**Crystals that contain oxygen: band gap, elastic constant C13 and maximum zone-centre phonon frequency without LO shift**

This entry gives band gap, elastic constant C13 and maximum zone-centre phonon frequency without LO shift for 16 crystals that contain oxygen. The values come from r2SCAN+rVV10 calculations in the unnamed code. The mean atomic mass is given for reference. It follows directly from the formula.

| crystal | band gap (eV) | mean atomic mass (u) | C13 (GPa) | max. phonon at Γ, no LO shift (cm⁻¹) |
|---|---|---|---|---|
| Ba2TiPbO6 (P4mm) | 1.523 | 63 | 78.70 | 730.66 |
| HfTiPb2O6 (P4mm) | 2.847 | 74 | 93.08 | 789.23 |
| Ca4Bi2O (I4/mmm) | 1.148 | 85 | 27.00 | 327.56 |
| TaNbAl2Pb4O12 (I4/mmm) | 1.451 | 67 | 124.75 | 938.73 |
| Ca4As2O (I4/mmm) | 1.541 | 47 | 30.71 | 440.30 |
| ScAlCu2O4 (P-3m1) | 2.204 | 33 | 108.32 | 777.67 |
| SrHfAl2O6 (P4/mmm) | 2.596 | 42 | 119.81 | 870.63 |
| HfZnGe2O5 (P3m1) | 0.287 | 52 | 16.89 | 603.29 |
| ZnGe2SnO5 (P3m1) | 0.000 | 45 | 18.42 | 620.31 |
| MgHfAl2O6 (P4/mmm) | 2.880 | 35 | 126.83 | 895.99 |
| LaBiI2O2 (P4mm) | 1.921 | 106 | 17.10 | 452.90 |
| CaHfAl2O6 (P4/mmm) | 2.638 | 37 | 122.50 | 858.29 |
| TiSnPb2O6 (P4mm) | 2.786 | 68 | 91.90 | 772.27 |
| CaBe3O4 (I-42m) | 5.729 | 16 | 144.61 | 750.85 |
| Li2ZrWO6 (P4/m) | 2.592 | 38 | 53.81 | 894.10 |
| LaBiTe2O (P4/nmm) | 0.682 | 124 | 31.97 | 421.50 |

CaBe3O4 has the highest elastic constant C13 in the table, 144.61 GPa. HfZnGe2O5 has the lowest elastic constant C13, 16.89 GPa. A higher maximum zone-centre phonon frequency without LO shift mostly goes with a higher elastic constant C13 in this table. An example that breaks the trend is Li2ZrWO6, whose maximum zone-centre phonon frequency without LO shift of 894.10 cm⁻¹ is higher than the 750.85 cm⁻¹ of CaBe3O4, but whose elastic constant C13 of 53.81 GPa is lower than the 144.61 GPa of CaBe3O4. Mean elastic constant C13: 120.44 GPa for the 5 crystals that contain aluminium, 54.93 GPa for the rest. The series MgHfAl2O6 126.83 GPa, CaHfAl2O6 122.50 GPa, SrHfAl2O6 119.81 GPa replaces one element by the next one down its group. The elastic constant C13 decreases every time.